For each of 12 crystals that contain gallium, we calculated the density, transverse speed of sound and formation energy with SevenNet-0+D3(BJ), using SevenNet 0.13.0, and the results are collected in the table below.

| crystal | density (g/cm³) | transverse speed of sound (km/s) | formation energy (eV/atom) |
|---|---|---|---|
| Ga4GeSb2Te (Cm) | 5.4 | 1.51 | −0.0942 |
| Ga4GeSb2Te (Fmm2) | 5.4 | 1.58 | −0.1015 |
| Ga4SbAsP2 (Pmm2) | 5.0 | 2.26 | −0.2840 |
| AlGaIn2Se6 (P-6m2) | 5.4 | 1.14 | −0.5133 |
| Sr2CaGa3Ge3H3 (R3) | 4.9 | 1.80 | −0.5304 |
| GaCuS2 (Amm2) | 4.4 | 2.07 | −0.5677 |
| GaCuS2 (Ama2) | 4.4 | 2.25 | −0.6076 |
| AlGaIn2S6 (P-6m2) | 4.1 | 2.11 | −0.7456 |
| AlGaCu2O4 (P-3m1) | 5.7 | 3.17 | −1.7461 |
| GaBP2O8 (P-4) | 3.0 | 3.30 | −2.2354 |
| TaNbGa2O8 (P2) | 6.9 | 3.26 | −2.4182 |
| Lu2AlGaO6 (Cm) | 7.5 | 2.80 | −3.0212 |

The transverse speed of sound is highest for GaBP2O8 (3.30 km/s) and lowest for AlGaIn2Se6 (1.14 km/s). A higher formation energy and a lower transverse speed of sound tend to go together in these crystals, even if not every crystal fits the pattern. One exception is worth pointing out: Ga4SbAsP2 has a higher formation energy than GaCuS2 (Amm2) (−0.2840 eV/atom against −0.5677 eV/atom), but its transverse speed of sound is higher, 2.26 km/s compared with 2.07 km/s. Taking the mean transverse speed of sound of the 4 crystals that contain oxygen gives 3.13 km/s, and the same mean for all the others gives 1.84 km/s.